### Calculated mean nearest-neighbour distance, work function and surface energy for films that contain silver

The mean nearest-neighbour distance, work function and surface energy of 8 films that contain silver, calculated at the PBEsol level with VASP 6.6.1, are listed in the table.

```
crystal,crystal structure,film,mean nearest-neighbour distance (Å),work function (eV),surface energy (J/m²)
Li2AgP(0001),P6_3/mmc,15.2 Å,2.50,2.004,0.5
ZnAg3(111),Cu3Au type,4.6 Å,2.76,4.627,0.9
Ag3Au(001),Pmmn,5.0 Å,2.78,4.913,1.0
Al4Ag3(11-20),R3m,7.3 Å,2.69,4.239,1.1
AlCu2Ag2(11-20),R3m,8.4 Å,2.53,4.389,1.2
CoAg2Sn(100),P4/nmm,6.1 Å,2.60,4.423,1.3
Ag2Pt3(001),C2/m,9.0 Å,2.71,4.534,1.5
AgW3(111),Cu3Au type,4.6 Å,2.61,4.865,2.6
```

A broad positive correlation between mean nearest-neighbour distance and work function is observed, with a larger mean nearest-neighbour distance mostly going together with a larger work function. One counterexample is found in Al4Ag3(11-20), whose mean nearest-neighbour distance is larger than that of CoAg2Sn(100) (2.69 Å against 2.60 Å) while its work function is smaller (4.239 eV against 4.423 eV). Among the crystals listed, Ag3Au(001) exhibits the largest mean nearest-neighbour distance, at 2.78 Å, while Li2AgP(0001) exhibits the smallest, at 2.50 Å.